# Barium-doped crystals: maximum atomic spin moment and change in volume per atom

Below are maximum atomic spin moment and change in volume per atom for 8 barium-doped crystals. They come from calculations with PBEsol, carried out in VASP.

```
crystal     crystal structure                                                              defect  max. spin moment of an atom (μB)  change in volume (%)
RbMo3Te3               P6_3/m                                          Ba-doped, cell of 28 atoms                             0.071                 -2.83
KLaO2                    R-3m                                          Ba-doped, cell of 28 atoms                             0.085                  1.33
YScIn2N4                  R3m                                          Ba-doped, cell of 32 atoms                             0.094                  2.74
LuYO3                    P3m1  Ba-doped, +1% biaxial strain in the (0001) plane, cell of 30 atoms                             0.106                  3.41
NaLaScNbO6               C2/m                                          Ba-doped, cell of 40 atoms                             0.150                  1.13
KBrO4                  I4_1/a                                          Ba-doped, cell of 24 atoms                             0.308                  0.03
LiTaO3                    R3c                                          Ba-doped, cell of 40 atoms                             0.481                  4.46
Sr2NiTeO6                I4/m                                          Ba-doped, cell of 30 atoms                             1.545                  1.23
```

The maximum atomic spin moment is largest for Ba-doped Sr2NiTeO6, with 1.545 μB, and smallest for Ba-doped RbMo3Te3, with 0.071 μB. Across these crystals, the maximum atomic spin moment does not follow the change in volume per atom in any obvious way.